Calculations were carried out with VASP 6.6.1 at the PBEsol level for 10 crystals that contain sodium. The mean nearest-neighbour distance and band gap obtained are listed below. The column for the mean atomic mass is given by the formula and does not depend on the calculations. As a rule, smaller band gaps are calculated with PBEsol than are measured.

```
crystal     structure  mean atomic mass (u)  mean nearest-neighbour distance (Å)  band gap (eV)
Na3VTe4         P-43m                    79                               2.7239          1.005
NaLi3V4O12         C2                    22                               1.7622          3.025
NaLi3O4          C2/m                    13                               1.7944          1.984
NaLaMn2O6      P4/mmm                    37                               2.0184          0.000
NaInSe2          R-3m                    74                               2.8234          1.008
NaLiGe4N6          Cm                    34                               1.8844          2.541
NaAlSiO4         P6_3                    20                               1.7548          4.057
Na2SnPbI6      P4/mmm                   113                               3.3192          0.501
NaNiS2           C2/c                    36                               2.3368          0.000
NaHSe            Pbcm                    34                               1.9619          2.205
```

A tendency is observed for the mean nearest-neighbour distance to be smaller where the band gap is larger. NaInSe2 goes against this: its band gap is larger than that of NaLaMn2O6 (1.008 eV against 0.000 eV), yet its mean nearest-neighbour distance is larger (2.8234 Å against 2.0184 Å). The 3 crystals that contain lithium have a mean band gap of 2.517 eV, while the mean for the others is 1.254 eV.